These 9 crystals that contain indium are listed with their density and formation energy, which we calculated with r2SCAN+D3(BJ) in the unnamed code.

```
crystal,structure,density (g/cm³),formation energy (eV/atom)
Y3InO6,Pc,5.9,-3.3580
Y5In3O12,P1,6.2,-3.1144
AlGa2InO6,Cm,5.7,-2.2357
InBiO3,R3c,8.6,-1.5783
GaInCuO4,R3m,6.5,-1.5696
LiIn2AgS4,I-4,4.2,-0.9113
GaInS3,R3c,4.7,-0.7707
InCuSeS,Cc,5.4,-0.6107
In4CuAg,I422,8.5,-0.0050
```

InBiO3 has the highest density in the table, 8.6 g/cm³, while LiIn2AgS4 has the lowest, 4.2 g/cm³. There is no clear pattern between formation energy and density across these crystals. Same formation energy roughly, -1.5783 eV/atom for InBiO3 and -1.5696 eV/atom for GaInCuO4, but a clear gap in density, 8.6 g/cm³ against 6.5 g/cm³.